Calculated defect formation energy, outward shift of the neighbours and maximum shift of a host atom of point defects in crystals that contain magnesium

Calculations with PET-OMAD-S in UPET provided the defect formation energy, outward shift of the neighbours and maximum shift of a host atom for the 9 point defects in crystals that contain magnesium in the following table.

```
crystal	crystal structure	defect	defect formation energy (eV)	mean outward shift of neighbours (Å)	max. shift of a host atom (Å)
MgZn3S4	P3m1	S vacancy (site 1 of 4), +1% biaxial strain in the (0001) plane, cell of 31 atoms	3.737	-0.2	0.71
MgHfB4	Pmmm	B vacancy (site 1 of 2), cell of 23 atoms	2.741	0.2	0.22
Mg4ZnCdAs4	P1	Zn-on-As antisite (next to 1 Cd and 6 Mg), cell of 30 atoms	2.377	0.0	0.61
MgPd5P	P4/mmm	Mg-on-P antisite, cell of 28 atoms	2.226	0.1	0.09
La6MgAl	P4/mmm	Al vacancy, cell of 31 atoms	1.504	0.2	0.20
Li2MgSi	P-43m	Si-on-Mg antisite (next to 8 Li, 2 Mg and 4 Si), cell of 32 atoms	1.366	-0.1	0.13
MgS	rock salt	S vacancy, cell of 31 atoms	1.335	-0.1	0.06
MgZn2CdS4	Pm	Mg-on-Zn antisite (site 1 of 2), cell of 32 atoms	-1.171	0.1	0.10
MgCdSeS	Pmm2	Mg-on-Cd antisite, cell of 32 atoms	-1.430	-0.1	0.07
```

Crystals with a larger maximum shift of a host atom mostly have a higher defect formation energy as well. One case against the tendency: the Si-on-Mg antisite in Li2MgSi, with a larger maximum shift of a host atom than the Mg-on-P antisite in MgPd5P (0.13 Å against 0.09 Å), has a defect formation energy of 1.366 eV, which is lower than the 2.226 eV of the Mg-on-P antisite in MgPd5P. Taking only the 3 crystals that contain cadmium, the mean defect formation energy comes to -0.075 eV. The remaining crystals give 2.151 eV. Among these crystals, the highest defect formation energy belongs to the S vacancy in MgZn3S4, at 3.737 eV, and the lowest to the Mg-on-Cd antisite in MgCdSeS, at -1.430 eV. Defect energies refer to neutral defects, with atoms exchanged with the pure elements.